## The densities of states near the Fermi level of crystals that contain platinum

For 12 crystals that contain platinum, the densities of states near the Fermi level were calculated with r2SCAN+SOC using VASP, and the results are given in the following table. The structures used here had previously been relaxed with r2SCAN. The mean atomic mass given in the table was not a result of the calculations but followed from the chemical formula.

| crystal | DOS within 0.2 eV of the Fermi level (states/eV per atom) | mean atomic mass (u) |
|---|---|---|
| PtRhSi (half-Heusler) | 0.321 | 109 |
| Fe2PtSi (F-43m) | 0.373 | 84 |
| MgTaPt2 (P4/mmm) | 0.378 | 149 |
| MgNbPt2 (P4/mmm) | 0.379 | 127 |
| Al3Pt (Cu3Au type) | 0.413 | 69 |
| PdPtSi (half-Heusler) | 0.447 | 110 |
| MgPt2W (P4/mmm) | 0.489 | 150 |
| FeNiPt2 (P4/mmm) | 0.606 | 126 |
| AuPt (CsCl type) | 0.684 | 196 |
| Co3Pt (Cu3Au type) | 0.736 | 93 |
| AgPt3 (Cu3Au type) | 0.939 | 173 |
| Ni3Pt (Cu3Au type) | 1.258 | 93 |

No crystal in the table exceeded Ni3Pt in density of states near the Fermi level (1.258 states/eV per atom), and none fell below PtRhSi (0.321 states/eV per atom). Across these crystals, the density of states near the Fermi level varied without any evident pattern with respect to the mean atomic mass. The 3 crystals that contain silicon had a mean density of states near the Fermi level of 0.380 states/eV per atom, compared with 0.654 states/eV per atom for the others.